Calculated formation energy, density and mean nearest-neighbour distance of crystals of space group P6_3/mmc

Calculated values of formation energy, density and mean nearest-neighbour distance are given below for 7 crystals of space group P6_3/mmc. All calculations were performed with PBEsol in VASP.

```
crystal,formation energy (eV/atom),density (g/cm³),mean nearest-neighbour distance (Å)
Ti4MoN3,-1.4650,6.2,2.17
V4AlN3,-1.0571,5.6,2.08
MnPtGe,-0.2798,12.4,2.56
Ni3Sn,-0.2349,9.8,2.53
Nb2Co3Ru,-0.2045,9.9,2.48
Zr2WC,-0.1571,9.8,2.45
Pb2Bi,0.0081,11.3,3.28
```

In general, the mean nearest-neighbour distance is larger where the density is higher. One exception is given by MnPtGe and Pb2Bi, with values of density of 12.4 g/cm³ and 11.3 g/cm³ and values of mean nearest-neighbour distance of 2.56 Å and 3.28 Å. Here the crystal with the higher density, MnPtGe, has the smaller mean nearest-neighbour distance. The highest density in the table is found for MnPtGe (12.4 g/cm³), the lowest for V4AlN3 (5.6 g/cm³).